Calculated in-plane Young's modulus and mean nearest-neighbour distance for single layers

The table lists in-plane Young's modulus and mean nearest-neighbour distance for 9 single layers, calculated with PET-OMat-S+D3(BJ) in UPET.

| crystal | in-plane Young's modulus (N/m) | mean nearest-neighbour distance (Å) |
|---|---|---|
| Ga6TeSe3S2 | 67 | 2.4440 |
| Al3Ga2InTe6 | 53 | 2.6085 |
| SnI2 | 15 | 3.1919 |
| Al6TeSe3S2 | 70 | 2.4214 |
| BiSbTe3 | 45 | 3.0484 |
| Al3GaIn2Te6 | 49 | 2.6389 |
| ScSbTe3 | 55 | 2.9275 |
| AlInTe2 | 47 | 2.7110 |
| PbI2 | 13 | 3.2447 |

The mean nearest-neighbour distance and the in-plane Young's modulus tend to move in opposite directions across the table. Counterexample: ScSbTe3, mean nearest-neighbour distance 2.9275 Å, in-plane Young's modulus 55 N/m, against Al3GaIn2Te6, mean nearest-neighbour distance 2.6389 Å, in-plane Young's modulus 49 N/m. The mean nearest-neighbour distance is larger for ScSbTe3, the in-plane Young's modulus higher. The mean nearest-neighbour distance ranges from 2.4214 Å for Al6TeSe3S2 to 3.2447 Å for PbI2.